Below are the lattice parameter c and minimum optical phonon frequency for 16 crystals with the wurtzite structure. I obtained every value from SevenNet-0 calculations run in SevenNet 0.13.0.

```
crystal   c (Å)  min. optical phonon at Γ (cm⁻¹)
BN       4.2236                              432
AlN      5.0146                              221
GaN      5.2415                              135
ZnO      5.2995                               93
MnO      5.4083                               93
CdO      5.8545                               52
InC      5.9088                               51
ZnSe     6.6640                               57
AlAs     6.6660                               83
GaAs     6.6836                               65
InP      6.8564                               70
ZnTe     7.1581                               43
InAs     7.1583                               44
CdSe     7.1834                               35
GaSb     7.1895                               47
HgSe     7.2541                               17
```

I see a general tendency for a larger lattice parameter c to go with a lower minimum optical phonon frequency. The trend fails for InP and InC. InP leads in lattice parameter c, 6.8564 Å to 5.9088 Å, and yet its minimum optical phonon frequency of 70 cm⁻¹ is higher than the 51 cm⁻¹ of InC.